Below are maximum shift of a host atom, maximum gap near the Fermi level and outward shift of the neighbours of 9 gallium vacancies. All values were calculated in GPAW 26.7.0 with PBEsol.

```
crystal      crystal structure                                                             defect  max. shift of a host atom (Å)  max. gap near the Fermi level (eV)  mean outward shift of neighbours (Å)
Ga2CuAgSe4                 I-4                         Ga vacancy (site 2 of 2), cell of 31 atoms                            0.2                               0.312                                 −0.15
AlGa5Sb2As4                 Cm                         Ga vacancy (site 4 of 5), cell of 23 atoms                            0.2                               0.275                                 −0.18
AlGa2As3                    Cm                         Ga vacancy (site 4 of 4), cell of 23 atoms                            0.3                               0.560                                 −0.21
Ga7Te10                    R32                         Ga vacancy (site 3 of 3), cell of 33 atoms                            1.3                               0.808                                 −0.22
AlGa4As5                   R3m                         Ga vacancy (site 4 of 4), cell of 39 atoms                            0.3                               0.386                                 −0.24
Ga6TeSe5                     –  Ga vacancy (next to 1 Ga, 2 Se and 1 Te), sheet, cell of 35 atoms                            1.4                               1.255                                 −0.27
Al3Ga2As5                  R3m                         Ga vacancy (site 1 of 2), cell of 29 atoms                            0.3                               0.522                                 −0.27
GaAlAs2                     Cm                         Ga vacancy (site 3 of 3), cell of 35 atoms                            0.3                               0.896                                 −0.27
Ga8Se5S3                     –                  Ga vacancy (site 1 of 8), sheet, cell of 31 atoms                            1.4                               1.629                                 −0.31
```

The Ga vacancy in Ga2CuAgSe4 has the largest outward shift of the neighbours (−0.15 Å), the Ga vacancy in Ga8Se5S3 the smallest outward shift of the neighbours (−0.31 Å). A larger maximum gap near the Fermi level tends to go with a smaller outward shift of the neighbours, with some exceptions.

The trend does not hold for the Ga vacancy in AlGa2As3 and the Ga vacancy in AlGa4As5. The Ga vacancy in AlGa2As3 has the larger maximum gap near the Fermi level, 0.560 eV against 0.386 eV, but its outward shift of the neighbours is larger, −0.21 Å against −0.24 Å. The Ga vacancy in Ga7Te10 and the Ga vacancy in Al3Ga2As5 also depart from the tendency: the maximum gap near the Fermi level of the Ga vacancy in Ga7Te10 is larger (0.808 eV against 0.522 eV), but its outward shift of the neighbours is larger (−0.22 Å against −0.27 Å).